## Maximum shift of a host atom and defect formation energy of nitrogen interstitials in crystals that contain nitrogen

The table lists maximum shift of a host atom and defect formation energy for 11 nitrogen interstitials in crystals that contain nitrogen, calculated with PET-OMAD-S in UPET.

| crystal | crystal structure | defect | max. shift of a host atom (Å) | defect formation energy (eV) |
|---|---|---|---|---|
| HfTaN2 | P-6m2 | N interstitial, cell of 37 atoms | 0.257 | 3.61 |
| Ti2NO | R-3m | N interstitial, cell of 29 atoms | 0.489 | 2.29 |
| WMo3N4 | P-6m2 | N interstitial, cell of 33 atoms | 0.510 | 2.58 |
| CrMoCN | P-6m2 | N interstitial, cell of 33 atoms | 0.541 | 2.94 |
| Zr2CN | Pmmm | N interstitial, +3% biaxial strain in the (100) plane, cell of 33 atoms | 0.581 | 1.64 |
| MgGeSbN | P3m1 | N interstitial, cell of 37 atoms | 0.624 | 1.04 |
| NbN | WC type | N interstitial, cell of 37 atoms | 0.624 | 6.28 |
| Y2Sc3N5 | R-3m | N interstitial, cell of 41 atoms | 0.631 | 2.58 |
| ZrHfTiN3 | P3m1 | N interstitial, +1.5% biaxial strain in the (0001) plane, cell of 25 atoms | 0.648 | 3.39 |
| WN | P6_3/mmc | N interstitial, cell of 33 atoms | 0.656 | 4.64 |
| Al3Ga3PN5 | P3m1 | N interstitial, cell of 37 atoms | 0.959 | −0.57 |

In this table, the defect formation energy and the maximum shift of a host atom are not related in any clear way. The largest maximum shift of a host atom in the table belongs to the N interstitial in Al3Ga3PN5, at 0.959 Å. At the other end is the N interstitial in HfTaN2, with 0.257 Å.